Crystals that contain tantalum: density, density of states near the Fermi level and volume per atom

For 18 crystals that contain tantalum, density, density of states near the Fermi level and volume per atom were calculated with SCAN using VASP. The results are given below. The mean atomic mass is not a calculated result. It follows from the chemical formula.

```
crystal                    density (g/cm³)  mean atomic mass (u)  DOS within 0.2 eV of the Fermi level (states/eV per atom)  volume per atom (Å³)
MgTaO3 (cubic perovskite)             6.77                    51                                                        0.3                  12.4
TaZnO3 (cubic perovskite)             7.93                    59                                                        0.3                  12.3
TaC2 (P6/mmm)                        12.44                    68                                                        0.4                   9.1
TaNbC2 (P4/mmm)                      11.16                    74                                                        0.3                  11.1
TaRuN2 (P-6m2)                       12.29                    78                                                        0.9                  10.5
HfTaAl4 (F-43m)                       8.04                    78                                                        0.4                  16.1
TaSi2 (P6_422)                        9.20                    79                                                        0.3                  14.3
TaNbC (P3m1)                         11.46                    95                                                        0.2                  13.8
TaC (P6_3/mmc)                       12.42                    96                                                        0.4                  12.9
TaC (WC type)                        14.10                    96                                                        0.8                  11.4
TaWSiC (C2/m)                        13.11                   101                                                        0.3                  12.8
TaAl (P-3m1)                         10.27                   104                                                        0.6                  16.8
TaS (NiAs type)                      11.72                   107                                                        0.6                  15.1
TaGa2 (P6/mmm)                       11.35                   107                                                        0.5                  15.6
TaRu (CsCl type)                     15.10                   141                                                        1.4                  15.5
Ta3GeSn2 (P3m1)                      10.60                   142                                                        0.7                  22.3
TaAg (Cmmm)                          13.99                   144                                                        0.6                  17.1
Ta2Sb (P6_3/mmc)                     14.43                   161                                                        0.7                  18.6
```

Where the volume per atom is larger, the mean atomic mass is usually higher too. HfTaAl4 and TaWSiC do not follow this tendency. HfTaAl4 has the larger volume per atom (16.1 Å³ against 12.8 Å³), but its mean atomic mass is lower (78 u against 101 u). Likewise, MgTaO3 has a larger volume per atom than TaRuN2 (12.4 Å³ against 10.5 Å³) and yet a mean atomic mass that is lower (51 u against 78 u). Separating the 6 crystals that contain carbon from the others gives mean volumes per atom of 11.8 Å³ and 15.6 Å³, respectively. The volume per atom ranges from 9.1 Å³ for TaC2 to 22.3 Å³ for Ta3GeSn2.